Computed values of work function and density of states near the Fermi level for films that contain titanium

Using PBEsol in SIESTA, the work function and density of states near the Fermi level were calculated for 11 films that contain titanium, and these values make up the table below. All calculations were done on structures that had previously been relaxed with PBE.

| crystal | crystal structure | film | work function (eV) | DOS within 0.2 eV of the Fermi level (states/eV per atom) |
|---|---|---|---|---|
| Ti3CN2(10-10) | P-3m1 | 7.9 Å | 3.578 | 0.41 |
| Ti2SiC(100) | Pmn2_1 | 8.9 Å | 3.616 | 0.44 |
| TiNbO4(100) | Cmmm | 10.0 Å | 4.775 | 0.45 |
| TiN(110) | rock salt | 10.5 Å | 2.999 | 0.46 |
| TiWC2(10-10) | R-3m | 5.3 Å | 4.255 | 0.47 |
| ZrTiSi2(010) | Pmn2_1 | 6.8 Å | 2.251 | 0.54 |
| TiNb2MoN4(11-20) | P-6m2 | 5.8 Å | 3.439 | 0.68 |
| Ti2AlC(10-10) | P6_3/mmc | 8.0 Å | 3.411 | 0.69 |
| TiCuGe(100) | Cmcm | 5.6 Å | 3.967 | 0.82 |
| Ti2N(100) | rutile | 7.4 Å | 2.484 | 1.22 |
| TiW(010) | Cmmm | 6.8 Å | 4.270 | 1.59 |

The work function does not follow the density of states near the Fermi level in any obvious pattern across this set of crystals. Among the 4 crystals that contain nitrogen, the work function averages 3.125 eV, whereas the other crystals average 3.792 eV. At 4.775 eV, the work function of TiNbO4(100) is the largest in the table, whereas ZrTiSi2(010) has the smallest work function, with 2.251 eV.